### The density, maximum zone-centre phonon frequency without LO shift and electron mean free path at 300 K of crystals that contain molybdenum

The table below lists the density, maximum zone-centre phonon frequency without LO shift and electron mean free path at 300 K of 10 crystals that contain molybdenum, all calculated with PBEsol in the unnamed code.

```
crystal  structure  density (g/cm³)  max. phonon at Γ, no LO shift (cm⁻¹)  electron mean free path at 300 K (nm)
TaW2Mo     Heusler           16.736                                224.47                                   18.8
W2Mo     CdI2 type           16.474                                230.58                                   15.4
TaWMoN3       P3m1           13.628                                533.00                                    1.8
TaMo2    CdI2 type           12.904                                232.27                                   18.0
NbWMo2       F-43m           12.255                                248.27                                   14.7
HfMoSi        Ima2           10.449                                412.17                                    6.5
TiMo3         Cmmm            9.075                                258.46                                    6.9
Mo2SbP       P-6m2            8.689                                408.71                                    4.9
MoB2      I4_1/amd            7.589                                796.23                                    2.7
Ti3MoN4      P-6m2            6.422                                595.84                                    3.8
```

Look down the table and a trend appears: crystals whose electron mean free path at 300 K is longer usually have a maximum zone-centre phonon frequency without LO shift that is lower. The trend does not hold for TaMo2 and W2Mo. With 18.0 nm against 15.4 nm, TaMo2 is the one whose electron mean free path at 300 K is longer, but its maximum zone-centre phonon frequency without LO shift is higher (232.27 cm⁻¹ against 230.58 cm⁻¹).